The distance to the site's neighbours, density of states near the Fermi level and change in volume per atom listed here for 7 point defects in crystals that contain tantalum are calculated values. We obtained them with r2SCAN in VASP 6.6.1.

```
crystal	crystal structure	defect	mean distance to neighbours (Å)	DOS within 0.4 eV of the Fermi level (states/eV per atom)	change in volume (%)
TaCo3	Cu3Au type	W-doped, cell of 32 atoms	2.517	0.8	-0.5
Ta2AsP	Imm2	20% Si, −1% biaxial strain in the (001) plane	2.567	0.2	0.2
TiTaWN3	P3m1	C-doped, cell of 24 atoms	2.209	0.3	0.4
TaNbRu6	P4/mmm	Ag-doped, cell of 32 atoms	2.790	1.0	0.5
TaNbCN	P3m1	11.1% F	2.349	0.4	0.8
Hf3Ti4TaSi8	Pm	12.5% Al	2.647	0.4	1.5
TaNbN2	P-3m1	5.56% S	2.381	0.3	2.4
```

- TaNbN2 with 5.56% S has the largest change in volume per atom in the table, at 2.4 %. The smallest change in volume per atom belongs to W-doped TaCo3, at −0.5 %.
- Sorting by change in volume per atom does not put the crystals in any recognisable order of density of states near the Fermi level.
- Averaging the change in volume per atom over the 3 crystals that contain niobium gives 1.2 %. The same average over the other crystals gives 0.4 %.